The following data cover 12 crystals that contain aluminium. For each crystal they give the effective hole mass, density, minimum direct gap and volume per atom, calculated with LDA in VASP.

```
crystal,structure,hole mass (mₑ),density (g/cm³),minimum direct gap (eV),volume per atom (Å³)
AlGaIn2O6,R3,1.886,6.61,2.530,10.61
Ga3AlN4,P3m1,0.567,5.57,2.519,10.89
Sc3AlInN5,R3m,0.594,5.40,1.507,10.65
La2ScAlO6,P-6m2,2.124,5.37,3.307,13.77
ScAlGa2Se6,R3,0.792,5.36,0.841,21.23
YAlGa2N4,Pm,2.041,5.25,2.228,12.31
ScAl2GaN4,R-3m,0.707,5.12,2.091,9.11
Al3Ga2Sb5,R3m,0.109,4.85,0.556,28.40
AlIn6P7,I-4m2,0.159,4.59,0.859,24.08
Al2SbAs,R3m,0.193,4.07,0.431,25.55
Al2SbP,P-4m2,0.236,3.55,0.526,24.15
Al4C3,R-3m,0.772,3.03,1.987,11.28
```

In most cases, a higher density goes with a larger minimum direct gap. The trend does not hold for Al3Ga2Sb5 relative to Al4C3. The density is higher for Al3Ga2Sb5 (4.85 g/cm³) than for Al4C3 (3.03 g/cm³). The minimum direct gap of Al3Ga2Sb5 (0.556 eV) is nonetheless smaller than that of Al4C3 (1.987 eV).